# Results for crystals of three elements: effective electron mass, effective hole mass and mean nearest-neighbour distance

The effective electron mass, effective hole mass and mean nearest-neighbour distance of 8 crystals of three elements were computed with LAK. VASP was used for all runs, and the table shows the results.

```
crystal         structure  electron mass (mₑ)  hole mass (mₑ)  mean nearest-neighbour distance (Å)
CsGeBr3  cubic perovskite               0.154            0.09                                 3.03
TaRuAs       half-Heusler               0.223            0.64                                 2.60
GaAlN2               P3m1               0.254            0.74                                 1.92
HfGeO4               Cmmm               0.381            1.70                                 1.94
HfSnO3                R3m               0.411            0.98                                 2.06
CsLuSe2              R-3m               0.453            0.48                                 3.06
CsBaH3   cubic perovskite               0.511            0.78                                 2.81
WPbO4              I4_1/a               1.041            1.50                                 1.94
```

The mean nearest-neighbour distance is largest for CsLuSe2 (3.06 Å) and smallest for GaAlN2 (1.92 Å). The mean nearest-neighbour distance and the effective hole mass tend to move in opposite directions. A larger mean nearest-neighbour distance usually comes with a smaller effective hole mass.

HfSnO3 and GaAlN2 break the tendency. With 2.06 Å, HfSnO3 has a larger mean nearest-neighbour distance than GaAlN2, which has 1.92 Å. Yet the effective hole mass of HfSnO3, 0.98 mₑ, is larger than that of GaAlN2, 0.74 mₑ. A similar mean nearest-neighbour distance does not mean a similar effective hole mass. GaAlN2 has 1.92 Å and WPbO4 has 1.94 Å, but their effective hole masses are 0.74 mₑ and 1.50 mₑ.